### Computed bulk modulus and mean nearest-neighbour distance across crystals of space group P3m1

The table lists bulk modulus and mean nearest-neighbour distance for 13 crystals of space group P3m1. All values were calculated with MACE-MPA-0 in MACE.

| crystal | bulk modulus (GPa) | mean nearest-neighbour distance (Å) |
|---|---|---|
| Cs2Rb2CuIrC4 | 30.4 | 2.201 |
| Zn3HgTe2S2 | 40.9 | 2.505 |
| LiAlS2 | 43.4 | 2.246 |
| GaIn3Sb2As2 | 44.9 | 2.684 |
| In2SbP | 49.9 | 2.648 |
| Zn4TeSe2S | 53.5 | 2.467 |
| SiGe3Sn2 | 58.0 | 2.529 |
| ScAlAsN | 84.3 | 2.085 |
| AlGa2AsN2 | 96.1 | 2.041 |
| Co7Ag2Sn3 | 110.0 | 2.526 |
| PtSi5SnC5 | 165.8 | 1.946 |
| CoRh | 228.0 | 2.558 |
| YNbN2 | 229.5 | 2.287 |

Compare the two ends. GaIn3Sb2As2 shows the largest mean nearest-neighbour distance, 2.684 Å. PtSi5SnC5 shows the smallest mean nearest-neighbour distance, 1.946 Å. In this table, mean nearest-neighbour distance and bulk modulus show no clear relation. A similar mean nearest-neighbour distance does not mean a similar bulk modulus. SiGe3Sn2 and CoRh show this: 2.529 Å and 2.558 Å, but 58.0 GPa and 228.0 GPa.